Density, band gap and formation energy of crystals of space group P-6m2 that contain oxygen

Calculations with PBEsol, performed in the unnamed plane-wave code, provide the density, band gap and formation energy of the 14 crystals of space group P-6m2 that contain oxygen tabulated below.

```
crystal	density (g/cm³)	band gap (eV)	formation energy (eV/atom)
Tl2AgAuO4	10.0	0.000	-0.45
In2AgAuO4	8.5	0.000	-1.04
Ga2AgAuO4	8.8	0.000	-1.26
YTlAgAuO4	8.5	0.000	-1.37
MgIn2SnO6	6.2	0.000	-1.72
HfIn2CdO6	7.5	0.000	-1.82
SnSiO4	2.6	2.778	-2.01
ScGaIn2O6	6.0	1.860	-2.17
SiGeO4	2.4	4.130	-2.18
Y2CoNiO6	5.5	0.000	-2.20
Sc2AgAuO4	7.0	1.576	-2.29
LaScIn2O6	5.8	1.085	-2.30
RbSrCO3F	3.7	4.238	-2.49
LaScO3	4.2	1.474	-3.25
```

The crystals Tl2AgAuO4 and LaScO3 mark the two ends of the range in formation energy, with -0.45 eV/atom and -3.25 eV/atom, respectively. In general, the formation energy is higher where the density is higher. The trend does not hold for all pairs. The density of Sc2AgAuO4 is higher than that of SnSiO4 (7.0 g/cm³ against 2.6 g/cm³), but its formation energy is lower (-2.29 eV/atom against -2.01 eV/atom). The sequence Ga2AgAuO4 -1.26 eV/atom, In2AgAuO4 -1.04 eV/atom, Tl2AgAuO4 -0.45 eV/atom follows one element down its group while the other elements stay the same. Over this sequence the formation energy goes up at each step. Whether all of these crystals can actually be made is not addressed by calculations of this kind. Several exist only on paper.